Each row gives the formation energy, maximum atomic spin moment and volume per atom of one of 10 crystals that contain europium, as calculated with PBE+U in VASP 6.6.1.

```
crystal                formation energy (eV/atom)  max. spin moment of an atom (μB)  volume per atom (Å³)
EuGa8Cu4 (Fmmm)                             −0.20                              6.70                 16.38
Eu4Sc7Ru4 (Fm-3m)                            0.05                              6.72                 22.60
EuSi4Ge2C8 (Imm2)                            0.35                              6.69                 12.97
Eu4SiGeS8 (Pmc2_1)                          −1.70                              6.74                 25.07
BaEu2Rh4Ge16 (I4/mmm)                       −0.39                              6.73                 20.83
BaEuPbP2 (Cmc2_1)                           −0.77                              6.73                 30.84
Eu2Ga10AgSi2 (P4/nbm)                       −0.23                              6.73                 20.49
Eu2MnSi2O7 (P-42_1m)                        −3.18                              6.73                 14.75
EuNbF7 (P2_1/m)                             −3.69                              6.71                 13.94
EuReNO2 (I4/mcm)                            −1.87                              6.70                 12.55
```

Where the maximum atomic spin moment is larger, the volume per atom is mostly larger too. An exception: Eu2MnSi2O7, with maximum atomic spin moment 6.73 μB, has a volume per atom of 14.75 Å³, while Eu4Sc7Ru4, with maximum atomic spin moment 6.72 μB, has 22.60 Å³. So Eu2MnSi2O7 has the larger maximum atomic spin moment, but its volume per atom is smaller.

Whether each of these crystals can be made is not shown by such calculations. Some of them exist only on paper.